Calculated elastic constants C12 for crystals of space group R-3m

Below are the elastic constants C12 of 10 crystals of space group R-3m. We calculated them with rev-vdW-DF2, using VASP. Mean atomic mass comes from the chemical formula alone. No calculation was needed for it.

```
crystal   mean atomic mass (u)  C12 (GPa)
CaCl2                    36.99      14.46
La2GeBr2                102.05      18.74
As2Te2Se                 96.80      22.33
P2Te2Se                  79.22      24.69
Sb4Se3                  103.42      28.20
SnS2                     60.94      29.00
AlSiSe                   44.68      31.05
CoCl2                    43.28      33.43
As4Se3                   76.66      34.89
As3P                     63.93      43.14
```

The highest elastic constant C12 belongs to As3P, with 43.14 GPa. The lowest elastic constant C12 belongs to CaCl2, with 14.46 GPa. There is no clear link between mean atomic mass and elastic constant C12 in this table. The mean elastic constant C12 is 33.45 GPa for the 3 crystals that contain arsenic, and 25.65 GPa for the rest.